**Table: density of states near the Fermi level, maximum atomic spin moment and distance to the site's neighbours, point defects in crystals that contain cobalt**

Calculated density of states near the Fermi level, maximum atomic spin moment and distance to the site's neighbours for 16 point defects in crystals that contain cobalt (r2SCAN, the unnamed code).

| crystal | crystal structure | defect | DOS within 0.4 eV of the Fermi level (states/eV per atom) | max. spin moment of an atom (μB) | mean distance to neighbours (Å) |
|---|---|---|---|---|---|
| TaAlCo2 | Heusler | W-doped, cell of 32 atoms | 0.188 | 1.2 | 2.534 |
| FeCo2Ge | Heusler | Sn-doped, cell of 32 atoms | 0.248 | 3.2 | 2.553 |
| MnCo2Ge | Heusler | Cu-doped, cell of 32 atoms | 0.388 | 3.3 | 2.424 |
| Al3FeCo4 | Im-3m | Pt-doped, cell of 32 atoms | 0.407 | 2.9 | 2.521 |
| GaFeCo2 | Heusler | Sn-doped, cell of 32 atoms | 0.418 | 3.0 | 2.528 |
| MnCo2Sn | Heusler | Ni-doped, cell of 32 atoms | 0.466 | 3.5 | 2.601 |
| ZrCo2Si2 | I4/mmm | V-doped, cell of 25 atoms | 0.504 | 2.1 | 2.940 |
| TiCo | CsCl type | Fe-doped, cell of 32 atoms | 0.601 | 1.4 | 2.573 |
| MnGaCo2 | Heusler | Ge-doped, cell of 32 atoms | 0.711 | 3.1 | 2.438 |
| FeCo3 | P4/mmm | Ni-doped, cell of 32 atoms | 0.733 | 2.9 | 2.457 |
| CoPt | P4/mmm | Al-doped, cell of 32 atoms | 0.752 | 2.2 | 2.689 |
| Co | fcc | Hf-doped, cell of 27 atoms | 0.754 | 2.0 | 2.584 |
| Co3Rh | Cu3Au type | Au-doped, cell of 32 atoms | 0.773 | 2.1 | 2.608 |
| FeCo6Pt7 | P4/mmm | 14.3% Pb | 0.805 | 3.3 | 2.894 |
| Co3Mo | P6_3/mmc | Mn-doped, cell of 24 atoms | 0.893 | 3.5 | 2.533 |
| Co3Si | P6_3/mmc | Al-doped, cell of 24 atoms | 0.908 | 1.4 | 2.494 |

Between the distance to the site's neighbours and the density of states near the Fermi level there is no clear connection in this set. Range of density of states near the Fermi level: from 0.188 states/eV per atom for W-doped TaAlCo2 up to 0.908 states/eV per atom for Al-doped Co3Si.